Point defects in crystals that contain nitrogen compared by maximum atomic spin moment and substitution energy

For 15 point defects in crystals that contain nitrogen, the table gives maximum atomic spin moment and substitution energy as calculated with PBEsol in VASP.

| crystal | crystal structure | defect | max. spin moment of an atom (μB) | substitution energy (eV) |
|---|---|---|---|---|
| ZnN2O6 | Pa-3 | Ga-doped, cell of 36 atoms | 0.07 | 1.35 |
| Al2GaN3 | P3m1 | Cd-doped, cell of 24 atoms | 0.21 | 3.99 |
| CN | Pnnm | Ga-doped, cell of 64 atoms | 0.15 | 4.37 |
| CrMo3N4 | P-3m1 | Co-doped, cell of 32 atoms | 1.66 | 1.28 |
| Si3Sn3N8 | C2 | Ga-doped, cell of 28 atoms | 0.12 | 2.22 |
| Li3BN2 | I4_1/amd | O-doped, cell of 24 atoms | 0.11 | -1.00 |
| Ge2SiN4 | Cc | Ga-doped, cell of 28 atoms | 0.09 | 0.79 |
| Ti2CrN3 | P-3m1 | Nb-doped, cell of 24 atoms | 2.10 | -1.18 |
| Ca4GeN4 | P2_1/c | Al-doped, cell of 36 atoms | 0.14 | -0.11 |
| GaN | wurtzite | Pb-doped, cell of 36 atoms | 0.15 | 4.32 |
| AlN | wurtzite | C-doped, +0.75% biaxial strain in the (0001) plane, cell of 36 atoms | 0.28 | 5.09 |
| ScAl2N3 | P6_3mc | Hg-doped, cell of 36 atoms | 0.17 | 6.73 |
| GaAl3N4 | P-43m | Pb-doped, cell of 32 atoms | 0.13 | 6.28 |
| Si3N4 | I-43d | Al-doped, cell of 28 atoms | 0.06 | 1.16 |
| CrN | rock salt | W-doped, cell of 32 atoms | 2.16 | 0.29 |

- Here, knowing the substitution energy of a crystal says little about its maximum atomic spin moment.
- Taking the 3 crystals that contain chromium as one group, their mean maximum atomic spin moment is 1.97 μB, against 0.14 μB for the rest.
- At the top of the range, W-doped CrN reaches a maximum atomic spin moment of 2.16 μB. At the bottom stands Al-doped Si3N4 with 0.06 μB.

Here every defect is neutral, and atoms are taken from or added to the pure elements.